C-axis Drude plasma energy and minimum optical phonon frequency for a set of crystals that contain molybdenum

Here we collect calculated values of the c-axis Drude plasma energy and minimum optical phonon frequency for 6 crystals that contain molybdenum. Every value comes from PBE calculations run in VASP.

| crystal | structure | c-axis Drude plasma energy (eV) | min. optical phonon at Γ (cm⁻¹) |
|---|---|---|---|
| MoN | WC type | 8.356 | 477.3 |
| NbMo2 | I4/mmm | 6.725 | 188.6 |
| WMoN2 | P3m1 | 5.969 | 94.6 |
| TiAl2Mo | P4/mmm | 5.112 | 124.3 |
| AlCuMo2 | P4/mmm | 4.645 | 134.9 |
| MoSi2 | I4/mmm | 2.623 | 266.7 |

Across the table, the minimum optical phonon frequency does not follow the c-axis Drude plasma energy in any clear way. The highest minimum optical phonon frequency in the table belongs to MoN, at 477.3 cm⁻¹, and the lowest to WMoN2, at 94.6 cm⁻¹.